Films with (11-20) faces: net spin moment per atom, density of states near the Fermi level and surface energy

In this experiment the net spin moment per atom, density of states near the Fermi level and surface energy of 11 films with (11-20) faces were computed with PBEsol, and Quantum ESPRESSO 7.5 was used for all runs. The table collects the results.

```
crystal         crystal structure   film  net moment per atom (μB)  DOS within 0.2 eV of the Fermi level (states/eV per atom)  surface energy (J/m²)
CoNi(11-20)               WC type  3.7 Å                     1.329                                                        1.6                    2.9
NiPd(11-20)               WC type  9.3 Å                     0.566                                                        1.6                    1.9
MnZnO2(11-20)               P-6m2  5.3 Å                     1.216                                                        0.2                    0.9
AlCoRh(11-20)                P3m1  5.4 Å                     0.640                                                        1.2                    2.2
FeNiPt(11-20)                P3m1  6.6 Å                     1.345                                                        1.0                    2.4
NbCrAlC(11-20)              P-6m2  6.0 Å                     0.271                                                        0.7                    2.7
SrMn2P2(11-20)              P-3m1  7.5 Å                     0.862                                                        0.7                    1.2
ZrCrCN(11-20)                P3m1  9.1 Å                     0.127                                                        0.6                    1.3
MnCdSeS(11-20)                R3m  5.7 Å                     1.023                                                        0.4                    0.7
CoPd(11-20)                  R-3m  6.6 Å                     1.123                                                        1.3                    2.1
Sc2V(11-20)                 P-6m2  4.7 Å                     0.556                                                        1.5                    1.5
```

In these data the net spin moment per atom does not follow the surface energy in any evident way. No crystal here exceeds FeNiPt(11-20) in net spin moment per atom, which reaches 1.345 μB, and none falls below ZrCrCN(11-20), which comes to 0.127 μB.